## Minimum direct gap and effective hole mass of crystals of space group C2/m that contain sulfur

Calculated minimum direct gap and effective hole mass for 8 crystals of space group C2/m that contain sulfur. Method: r2SCAN+rVV10. Code: VASP.

```
crystal      minimum direct gap (eV)  hole mass (mₑ)
NiPS3                            1.6             1.0
PtSnSe2S2                        1.2             0.4
Cd3Bi2S2Cl8                      3.1             1.8
HfPtS4                           1.1             1.0
Bi4Sb2Te8S                       0.4             0.2
PtSnS4                           1.5             0.5
TiPtS4                           0.7             0.8
Zn3Bi2S2Cl8                      3.1             1.6
```

For effective hole mass, Cd3Bi2S2Cl8 is at the top with 1.8 mₑ and Bi4Sb2Te8S at the bottom with 0.2 mₑ. Trend: larger effective hole mass, larger minimum direct gap. It holds for most rows, not all. Not all pairs follow. For HfPtS4, effective hole mass is 1.0 mₑ and minimum direct gap is 1.1 eV. For PtSnS4, effective hole mass is 0.5 mₑ and minimum direct gap is 1.5 eV. So the larger effective hole mass comes with the smaller minimum direct gap here.